This table holds mean nearest-neighbour distance and density of 16 crystals that contain nickel. None of it is measured. I calculated everything with r2SCAN in GPAW. I took the mean atomic mass from the formula, not from the calculations.

```json
[
  {"crystal": "CsNiI3", "structure": "P6_3/mmc", "mean nearest-neighbour distance (Å)": 3.0364, "density (g/cm³)": 4.911, "mean atomic mass (u)": 114.46},
  {"crystal": "CoNi4Si10", "structure": "I4/m", "mean nearest-neighbour distance (Å)": 2.3127, "density (g/cm³)": 4.940, "mean atomic mass (u)": 38.30},
  {"crystal": "CoNi2Si6", "structure": "I4/mmm", "mean nearest-neighbour distance (Å)": 2.3062, "density (g/cm³)": 4.968, "mean atomic mass (u)": 38.31},
  {"crystal": "TiNiSi", "structure": "Pnma", "mean nearest-neighbour distance (Å)": 2.3868, "density (g/cm³)": 5.737, "mean atomic mass (u)": 44.88},
  {"crystal": "AlNiCu", "structure": "half-Heusler", "mean nearest-neighbour distance (Å)": 2.3918, "density (g/cm³)": 5.881, "mean atomic mass (u)": 49.74},
  {"crystal": "CoNiSi2", "structure": "P2_1/m", "mean nearest-neighbour distance (Å)": 2.2622, "density (g/cm³)": 6.123, "mean atomic mass (u)": 43.45},
  {"crystal": "Al4NiCuRhRu", "structure": "Pm", "mean nearest-neighbour distance (Å)": 2.5320, "density (g/cm³)": 6.973, "mean atomic mass (u)": 54.27},
  {"crystal": "Zr2Ni", "structure": "I4/mcm", "mean nearest-neighbour distance (Å)": 2.7069, "density (g/cm³)": 7.306, "mean atomic mass (u)": 80.38},
  {"crystal": "TiAl8Co4NiPt2", "structure": "Imm2", "mean nearest-neighbour distance (Å)": 2.4783, "density (g/cm³)": 7.649, "mean atomic mass (u)": 59.27},
  {"crystal": "In3Ni2Pd", "structure": "Cmmm", "mean nearest-neighbour distance (Å)": 2.6551, "density (g/cm³)": 8.671, "mean atomic mass (u)": 94.71},
  {"crystal": "Ti3NiPt2Ge3", "structure": "I-4m2", "mean nearest-neighbour distance (Å)": 2.5102, "density (g/cm³)": 8.982, "mean atomic mass (u)": 90.04},
  {"crystal": "Hf3NiSi4", "structure": "Pm", "mean nearest-neighbour distance (Å)": 2.4707, "density (g/cm³)": 9.012, "mean atomic mass (u)": 88.31},
  {"crystal": "NiPd7B4", "structure": "Cm", "mean nearest-neighbour distance (Å)": 2.0647, "density (g/cm³)": 9.471, "mean atomic mass (u)": 70.57},
  {"crystal": "In4Ni3Ag", "structure": "Im-3m", "mean nearest-neighbour distance (Å)": 2.7628, "density (g/cm³)": 9.503, "mean atomic mass (u)": 92.90},
  {"crystal": "NiIrSi2", "structure": "Pmn2_1", "mean nearest-neighbour distance (Å)": 2.3519, "density (g/cm³)": 9.588, "mean atomic mass (u)": 76.77},
  {"crystal": "NiAg2", "structure": "Immm", "mean nearest-neighbour distance (Å)": 2.7060, "density (g/cm³)": 10.166, "mean atomic mass (u)": 91.48}
]
```

Crystals with a larger mean nearest-neighbour distance mostly have a higher mean atomic mass too. TiNiSi and NiPd7B4 go against this. TiNiSi has the larger mean nearest-neighbour distance (2.3868 Å against 2.0647 Å), yet its mean atomic mass is lower: 44.88 u against 70.57 u. I also find Al4NiCuRhRu and Hf3NiSi4 out of line. With 2.5320 Å for Al4NiCuRhRu and 2.4707 Å for Hf3NiSi4, Al4NiCuRhRu has the larger mean nearest-neighbour distance. Its mean atomic mass, 54.27 u, is still lower than that of Hf3NiSi4, 88.31 u. The mean nearest-neighbour distance ranges from 2.0647 Å for NiPd7B4 to 3.0364 Å for CsNiI3. The mean nearest-neighbour distance hardly differs between TiAl8Co4NiPt2 (2.4783 Å) and Ti3NiPt2Ge3 (2.5102 Å). The mean atomic mass does: 59.27 u against 90.04 u.